Computed Fermi velocity and density of states near the Fermi level for crystals that contain germanium

The table lists the Fermi velocity and density of states near the Fermi level of 13 crystals that contain germanium, all calculated with PBE in Elk 10.4.9. The crystal structures had been relaxed with PBEsol before these calculations.

```
crystal     structure  mean Fermi velocity (×10⁵ m/s)  DOS within 0.2 eV of the Fermi level (states/eV per atom)
Cr3Ge      Cu3Au type                           2.393                                                      1.366
V2GeSn           Pmmm                           3.530                                                      0.825
MnNiRhGe        F-43m                           3.536                                                      0.790
GeSn2Pb          P3m1                           4.075                                                      0.204
TaNbGe           P3m1                           4.377                                                      0.521
Co2GeP          P-6m2                           5.084                                                      0.582
LaGe2       CdI2 type                           5.614                                                      0.623
InGe      zinc blende                           6.930                                                      0.671
GaGe      zinc blende                           7.636                                                      0.578
GePb      zinc blende                           8.111                                                      0.165
Ge2O        CdI2 type                           9.753                                                      0.358
Li2AuGe         F-43m                           9.765                                                      0.255
AlGe             Cmmm                          13.797                                                      0.438
```

Where the density of states near the Fermi level is higher, the Fermi velocity is usually lower. Compare GaGe and GeSn2Pb. Although the density of states near the Fermi level of GaGe is higher (0.578 states/eV per atom against 0.204 states/eV per atom), its Fermi velocity (7.636 ×10⁵ m/s) is higher than the 4.075 ×10⁵ m/s of GeSn2Pb. A further case runs counter to this pattern. Of the two, InGe has the higher density of states near the Fermi level (0.671 states/eV per atom, against 0.521 states/eV per atom for TaNbGe), and still its Fermi velocity is higher, with 6.930 ×10⁵ m/s compared with 4.377 ×10⁵ m/s. At 1.366 states/eV per atom, the density of states near the Fermi level of Cr3Ge is the highest in the set. That of GePb, 0.165 states/eV per atom, is the lowest.